A computational survey of band gaps in crystals that contain sulfur

For 18 crystals that contain sulfur, the band gaps given below were computed with VASP at the PBEsol0 level. Prior to these calculations, all structures had been relaxed using PBEsol. Unlike the other columns, the mean atomic mass is determined by the formula alone and not by the calculations.

```json
[
  {"crystal": "Hg2TeS (P-4m2)", "band gap (eV)": 0.6, "mean atomic mass (u)": 140.2},
  {"crystal": "NaLiTa2S6 (R32)", "band gap (eV)": 1.0, "mean atomic mass (u)": 58.4},
  {"crystal": "Zn2Hg2SeS3 (P3m1)", "band gap (eV)": 1.5, "mean atomic mass (u)": 88.4},
  {"crystal": "Mg6Te4SeS (C2/m)", "band gap (eV)": 1.8, "mean atomic mass (u)": 63.9},
  {"crystal": "Zn2Sn2SeS3 (P3m1)", "band gap (eV)": 1.8, "mean atomic mass (u)": 67.9},
  {"crystal": "Cd4TeS3 (P-4m2)", "band gap (eV)": 2.0, "mean atomic mass (u)": 84.2},
  {"crystal": "Ag8SO3 (P-42m)", "band gap (eV)": 2.1, "mean atomic mass (u)": 78.6},
  {"crystal": "Sb4Se3SI4 (Pm)", "band gap (eV)": 2.3, "mean atomic mass (u)": 105.3},
  {"crystal": "Zn8Cd2TeSeS8 (Pm)", "band gap (eV)": 2.3, "mean atomic mass (u)": 60.5},
  {"crystal": "KCrSbAsS7 (P1)", "band gap (eV)": 2.4, "mean atomic mass (u)": 46.6},
  {"crystal": "Zn2Cd2SeS3 (P3m1)", "band gap (eV)": 2.4, "mean atomic mass (u)": 66.3},
  {"crystal": "ScCuS2 (P3m1)", "band gap (eV)": 2.4, "mean atomic mass (u)": 43.2},
  {"crystal": "AgBiSCl2 (Cmcm)", "band gap (eV)": 2.6, "mean atomic mass (u)": 84.0},
  {"crystal": "Ag2Bi2TeSCl4 (Amm2)", "band gap (eV)": 2.9, "mean atomic mass (u)": 93.5},
  {"crystal": "CdZnS2 (P-4m2)", "band gap (eV)": 3.2, "mean atomic mass (u)": 60.5},
  {"crystal": "AlAgSeS (Cc)", "band gap (eV)": 3.2, "mean atomic mass (u)": 61.5},
  {"crystal": "Ba4TeS3 (Pm-3m)", "band gap (eV)": 3.3, "mean atomic mass (u)": 96.6},
  {"crystal": "BaS (rock salt)", "band gap (eV)": 3.7, "mean atomic mass (u)": 84.7}
]
```

A comparison of the mean atomic mass with the band gap yields no discernible pattern across this set. With mean atomic mass values of 84.2 u and 84.7 u, Cd4TeS3 and BaS are nearly matched, yet their band gap is 2.0 eV and 3.7 eV, respectively.

Whether all of these crystals can actually be made is not determined by calculations of this type, and some exist only in theory.